Each row of the table is one of 11 point defects in crystals that contain oxygen, and the columns give the maximum gap near the Fermi level and maximum atomic spin moment. These values were obtained by calculation with PBE0@PBE in GPAW 26.7.0. The geometry of each crystal comes from an earlier relaxation with PBEsol, a separate method.

```json
[
  {"crystal": "BaCaGa4O8", "crystal structure": "Imm2", "defect": "Ga vacancy, cell of 27 atoms", "max. gap near the Fermi level (eV)": 2.7, "max. spin moment of an atom (μB)": 0.38},
  {"crystal": "KReO4", "crystal structure": "I4_1/a", "defect": "H interstitial, cell of 25 atoms", "max. gap near the Fermi level (eV)": 3.1, "max. spin moment of an atom (μB)": 0.58},
  {"crystal": "BaInBO3F2", "crystal structure": "P-62c", "defect": "In vacancy, cell of 47 atoms", "max. gap near the Fermi level (eV)": 3.3, "max. spin moment of an atom (μB)": 0.37},
  {"crystal": "ZnGeO3", "crystal structure": "R-3", "defect": "Zn-on-Ge antisite, cell of 40 atoms", "max. gap near the Fermi level (eV)": 3.4, "max. spin moment of an atom (μB)": 0.18},
  {"crystal": "ZrHf3O8", "crystal structure": "Amm2", "defect": "Hf vacancy (site 1 of 2), cell of 23 atoms", "max. gap near the Fermi level (eV)": 3.4, "max. spin moment of an atom (μB)": 0.41},
  {"crystal": "LiAlO2", "crystal structure": "P4_12_12", "defect": "Al vacancy, cell of 31 atoms", "max. gap near the Fermi level (eV)": 4.1, "max. spin moment of an atom (μB)": 0.37},
  {"crystal": "AlBO3", "crystal structure": "R-3c", "defect": "Ge-doped, cell of 40 atoms", "max. gap near the Fermi level (eV)": 4.2, "max. spin moment of an atom (μB)": 0.26},
  {"crystal": "RbTlO", "crystal structure": "P4/nmm", "defect": "N-doped, cell of 24 atoms", "max. gap near the Fermi level (eV)": 2.0, "max. spin moment of an atom (μB)": 0.26},
  {"crystal": "Al3GaO6", "crystal structure": "R3", "defect": "W-doped, cell of 40 atoms", "max. gap near the Fermi level (eV)": 3.9, "max. spin moment of an atom (μB)": 2.03},
  {"crystal": "NbGaO4", "crystal structure": "Pmc2_1", "defect": "Ga vacancy, cell of 23 atoms", "max. gap near the Fermi level (eV)": 3.9, "max. spin moment of an atom (μB)": 0.38},
  {"crystal": "SiO2", "crystal structure": "C2", "defect": "Ag-doped, cell of 24 atoms", "max. gap near the Fermi level (eV)": 3.7, "max. spin moment of an atom (μB)": 0.16}
]
```

Knowing the maximum atomic spin moment of a crystal in this table tells you little about its maximum gap near the Fermi level. Scanning the maximum atomic spin moment column, you will find the largest value for W-doped Al3GaO6, at 2.03 μB, and the smallest for Ag-doped SiO2, at 0.16 μB.